The band gaps given here for 9 crystals of space group I422 came from G0W0@PBE calculations run in VASP 6.6.1. All crystal structures came from an earlier relaxation with PBEsol. Mean atomic masses were taken from the formulas, not from the calculations. These calculations did not show whether all of these crystals can be made, and some of them exist only on paper.

```
crystal     mean atomic mass (u)  band gap (eV)
KNaGa2Te4                     89            1.1
Al2PbTe4                     110            1.1
BaAl2Te4                     100            2.3
BaSrO4                        48            4.1
SrAl2Te4                      93            2.2
KNaAl2Te4                     78            2.4
NaLiIn2Te4                    96            1.1
SrMgO4                        29            4.7
SrCaO4                        32            5.1
```

A larger band gap tended to go with a lower mean atomic mass in this table. An example that did not follow was BaAl2Te4 against KNaGa2Te4. The band gap was 2.3 eV for BaAl2Te4 and 1.1 eV for KNaGa2Te4, yet the mean atomic mass of BaAl2Te4 (100 u) was higher than that of KNaGa2Te4 (89 u).